For 9 crystals that contain vanadium, the table gives the mean nearest-neighbour distance, maximum atomic spin moment and formation energy as obtained from rVV10 calculations carried out with the unnamed plane-wave code. The column with the mean atomic mass is taken from the formula of each crystal rather than computed.

\begin{tabular}{lrrrrr}
\hline
crystal & structure & mean nearest-neighbour distance (Å) & max. spin moment of an atom (μB) & formation energy (eV/atom) & mean atomic mass (u) \\
\hline
VMoO5 & P4/n & 1.740 & 0.6 & -2.3007 & 32.4 \\
TiV3O8 & P2/m & 1.928 & 0.9 & -2.7115 & 27.4 \\
HfVPd3S10 & Cm & 2.414 & 0.7 & -0.6578 & 58.0 \\
VRe3Se2S6 & P3m1 & 2.433 & 0.6 & -0.4392 & 80.0 \\
VWTe2S2 & P3m1 & 2.530 & 0.7 & -0.4781 & 92.4 \\
TaVSn2TeSeS6 & P3m1 & 2.569 & 1.2 & -0.6080 & 72.4 \\
ZrTi2VSe8 & P-3m1 & 2.609 & 1.2 & -1.0039 & 72.5 \\
VMoTe3S & P3m1 & 2.646 & 0.9 & -0.3482 & 93.6 \\
V2Ge2Te5 & P3m1 & 2.808 & 2.4 & -0.1017 & 98.3 \\
\hline
\end{tabular}

There is a general tendency in the table for the mean atomic mass to be higher when the formation energy is higher. HfVPd3S10 and ZrTi2VSe8 go against this trend. HfVPd3S10 has the higher formation energy of the two (-0.6578 eV/atom against -1.0039 eV/atom), yet its mean atomic mass, 58.0 u, is lower than that of ZrTi2VSe8, 72.5 u. The formation energy ranges from -2.7115 eV/atom for TiV3O8 to -0.1017 eV/atom for V2Ge2Te5.